We calculated the elastic constant C33 and transverse speed of sound of 15 crystals of space group P-3m1 with PET-OMat-S in UPET 0.3.1, and the results are listed below. The mean atomic mass is included for reference and follows from the formula alone.

| crystal | C33 (GPa) | transverse speed of sound (km/s) | mean atomic mass (u) |
|---|---|---|---|
| NiPtTe2 | 164.96 | 1.6 | 127.2 |
| SrMg2Bi2 | 55.55 | 1.9 | 110.8 |
| CoAgSn2 | 124.04 | 1.8 | 101.1 |
| TaW3N4 | 698.52 | 3.6 | 98.6 |
| Ta4V6SiSn | 292.81 | 2.6 | 98.0 |
| ZrW2N3 | 408.26 | 2.5 | 83.5 |
| Lu2O3 | 191.30 | 2.1 | 79.6 |
| Al2CuRu3 | 392.14 | 3.2 | 70.1 |
| MnFeSe2 | 187.47 | 2.5 | 67.2 |
| LiIrS2 | 82.94 | 2.4 | 65.8 |
| HfCrN2 | 474.17 | 3.5 | 64.6 |
| Ba2SrSi6 | 73.60 | 3.0 | 59.0 |
| Nb2AlAsS4 | 235.53 | 2.9 | 52.0 |
| Al6Ni2Ru | 162.39 | 2.8 | 42.3 |
| ZrAlN2 | 664.97 | 5.1 | 36.6 |

Of all the crystals in the table, ZrAlN2 has the highest transverse speed of sound at 5.1 km/s, while NiPtTe2 has the lowest transverse speed of sound at 1.6 km/s. As a rule of thumb, the transverse speed of sound tends to be higher where the elastic constant C33 is higher. There are exceptions. Not every crystal fits, though. Lu2O3 has a higher elastic constant C33 than Ba2SrSi6 (191.30 GPa against 73.60 GPa), yet a lower transverse speed of sound (2.1 km/s against 3.0 km/s). Taking the 4 crystals that contain nitrogen on their own, their transverse speed of sound averages 3.7 km/s. For the remaining crystals the mean is 2.4 km/s.